Calculations with rVV10 in the unnamed code gave the elastic constant C33, minimum direct gap, Young's modulus and formation energy of the 11 crystals of three elements listed here.

| crystal | structure | C33 (GPa) | minimum direct gap (eV) | Young's modulus (GPa) | formation energy (eV/atom) |
|---|---|---|---|---|---|
| W3MoTe8 | P-6m2 | 51 | 0.796 | 69.0 | -0.02 |
| Sc2Ge2S5 | P-3m1 | 63 | 1.079 | 61.7 | -1.28 |
| Sb2TeSe2 | R3m | 45 | 0.283 | 55.5 | -0.22 |
| PTeI | P3m1 | 37 | 0.769 | 43.8 | -0.13 |
| Ga2TeSe | R3m | 36 | 0.343 | 42.0 | -0.42 |
| AsTeI | P3m1 | 36 | 0.963 | 40.4 | -0.31 |
| SiSbTe3 | R-3 | 31 | 0.263 | 35.5 | -0.10 |
| SiBiTe3 | R-3 | 30 | 0.447 | 34.7 | -0.16 |
| Sn3I5Br | P3m1 | 24 | 1.508 | 19.1 | -0.91 |
| HgGeS | P3m1 | 25 | 1.246 | 15.6 | -0.23 |
| SeCO | R3m | 43 | 3.792 | 12.5 | -0.39 |

The crystals with the higher elastic constant C33 generally also had the higher Young's modulus. Not every crystal followed this tendency. SeCO, with an elastic constant C33 of 43 GPa, had a higher elastic constant C33 than SiSbTe3 (31 GPa), yet its Young's modulus of 12.5 GPa was lower than the 35.5 GPa of SiSbTe3. The highest elastic constant C33 was calculated for Sc2Ge2S5, at 63 GPa, and the lowest elastic constant C33 for Sn3I5Br, at 24 GPa.